This table reports calculated shear modulus, Debye temperature, bulk modulus and Poisson's ratio for 13 crystals that contain nickel. The calculations were made with PET-OMat-S in UPET.

| crystal | shear modulus (GPa) | elastic Debye temperature (K) | bulk modulus (GPa) | Poisson's ratio |
|---|---|---|---|---|
| Cr2NiSe4 (spinel) | 18 | 220 | 75.5 | 0.39 |
| CoNiTe2 (R-3m) | 19 | 190 | 86.0 | 0.40 |
| Ni7PtSi3Ge (Pm) | 41 | 315 | 167.3 | 0.39 |
| Mn2CdNi (P4/mmm) | 43 | 317 | 95.5 | 0.30 |
| Fe2Ni2Pt5Si (P4/mmm) | 57 | 275 | 194.4 | 0.37 |
| Co5Ni2SiGe3 (P-6m2) | 58 | 386 | 170.1 | 0.35 |
| Co2Ni4P3 (Amm2) | 63 | 438 | 208.8 | 0.36 |
| FeCoNi2 (P4mm) | 73 | 432 | 176.0 | 0.32 |
| Ta2CoNiSi2 (R3m) | 92 | 411 | 195.1 | 0.30 |
| Co9Ni2Pt (P4/mmm) | 98 | 452 | 154.8 | 0.24 |
| CoNi2Ru (C2/m) | 102 | 469 | 200.1 | 0.28 |
| MnFeCoNi (Pmm2) | 104 | 509 | 120.3 | 0.16 |
| CrNi4 (I4/m) | 104 | 516 | 206.6 | 0.28 |

- As a tendency, the shear modulus and the Poisson's ratio run in opposite directions: the crystals whose shear modulus is higher mostly have a Poisson's ratio that is lower.
- Compared with Mn2CdNi, Co2Ni4P3 has a higher shear modulus, 63 GPa against 43 GPa. Its Poisson's ratio, however, is higher: 0.36 for Co2Ni4P3 and 0.30 for Mn2CdNi.
- The Poisson's ratio is highest for CoNiTe2 and lowest for MnFeCoNi, with values of 0.40 and 0.16.
- With a shear modulus of 102 GPa, CoNi2Ru is close to MnFeCoNi at 104 GPa. Their Poisson's ratios, 0.28 and 0.16, are clearly different.